## Calculated volume per atom, net spin moment per atom and formation energy of crystals of space group Pmmm that contain tungsten

The following 8 crystals of space group Pmmm that contain tungsten are listed with their volume per atom, net spin moment per atom and formation energy, as calculated with PBEsol in the program VASP. The mean atomic mass requires no calculation beyond the formula, so it is not a computed result.

```
crystal   volume per atom (Å³)  mean atomic mass (u)  net moment per atom (μB)  formation energy (eV/atom)
HfV2WO8                   10.9                 49.35                      0.28                      -2.539
Nb2VWO8                   11.1                 45.72                      0.21                      -2.417
HfVIrWO8                  11.1                 61.12                      0.18                      -2.148
CoNi2W                    11.6                 90.04                      0.00                       0.041
WMoO5                     13.1                 51.40                      0.04                      -2.090
Co5W                      11.1                 79.75                      0.93                       0.061
HfTi2WO8                  11.2                 48.84                      0.07                      -2.883
TiNbVWO8                  10.8                 41.96                      0.19                      -2.557
```

As a rule, a larger net spin moment per atom goes with a smaller volume per atom, though the pattern is not strict. The trend does not hold everywhere. Compared with TiNbVWO8, Co5W has a larger net spin moment per atom (0.93 μB against 0.19 μB), but its volume per atom is larger (11.1 Å³ against 10.8 Å³). A mean volume per atom of 11.0 Å³ is found for the 4 crystals that contain vanadium, against 11.8 Å³ for all other entries. The largest volume per atom in the table belongs to WMoO5 (13.1 Å³), the smallest to TiNbVWO8 (10.8 Å³). Some of the crystals considered here exist only on paper, and calculations like these do not show whether all of them can be made.